Table of change in volume per atom and distance to the site's neighbours: point defects in crystals that contain aluminium

Calculations with PET-OMat-S in UPET give the change in volume per atom and distance to the site's neighbours of the 13 point defects in crystals that contain aluminium collected in the table.

```json
[
  {"crystal": "Nb4AlC3", "crystal structure": "P6_3/mmc", "defect": "25% Zn", "change in volume (%)": 0.02, "mean distance to neighbours (Å)": 3.032},
  {"crystal": "TiAl", "crystal structure": "Pmmm", "defect": "16.7% Zn", "change in volume (%)": -0.81, "mean distance to neighbours (Å)": 2.859},
  {"crystal": "Al3Cu2", "crystal structure": "P-3m1", "defect": "5.56% Sn", "change in volume (%)": 2.30, "mean distance to neighbours (Å)": 2.853},
  {"crystal": "AlAg", "crystal structure": "R-3m", "defect": "Cu-doped, cell of 32 atoms", "change in volume (%)": -1.13, "mean distance to neighbours (Å)": 2.819},
  {"crystal": "AlRu2Mo", "crystal structure": "Heusler", "defect": "W-doped, cell of 32 atoms", "change in volume (%)": 0.11, "mean distance to neighbours (Å)": 2.631},
  {"crystal": "Al2Au", "crystal structure": "antifluorite", "defect": "Zn-doped, cell of 24 atoms", "change in volume (%)": -0.40, "mean distance to neighbours (Å)": 2.612},
  {"crystal": "Al4SbAs3", "crystal structure": "P-43m", "defect": "Sn-doped, cell of 32 atoms", "change in volume (%)": 0.45, "mean distance to neighbours (Å)": 2.602},
  {"crystal": "AlP", "crystal structure": "NiAs type", "defect": "4.17% Si", "change in volume (%)": 0.44, "mean distance to neighbours (Å)": 2.589},
  {"crystal": "Al5Sb2As2P", "crystal structure": "Cm", "defect": "S-doped, cell of 30 atoms", "change in volume (%)": -0.77, "mean distance to neighbours (Å)": 2.502},
  {"crystal": "Sc2AlGaO6", "crystal structure": "R3", "defect": "Ca-doped, cell of 40 atoms", "change in volume (%)": 0.77, "mean distance to neighbours (Å)": 2.322},
  {"crystal": "YSc2AlN4", "crystal structure": "P2/m", "defect": "Zr-doped, cell of 32 atoms", "change in volume (%)": -1.59, "mean distance to neighbours (Å)": 2.230},
  {"crystal": "Al3InN4", "crystal structure": "P3m1", "defect": "4.17% C", "change in volume (%)": 0.46, "mean distance to neighbours (Å)": 2.054},
  {"crystal": "AlInO3", "crystal structure": "R32", "defect": "Ge-doped, cell of 40 atoms", "change in volume (%)": -1.54, "mean distance to neighbours (Å)": 1.998}
]
```

The largest distance to the site's neighbours in the table belongs to Nb4AlC3 with 25% Zn, at 3.032 Å, and the smallest to Ge-doped AlInO3, at 1.998 Å. There is no obvious connection here between change in volume per atom and distance to the site's neighbours.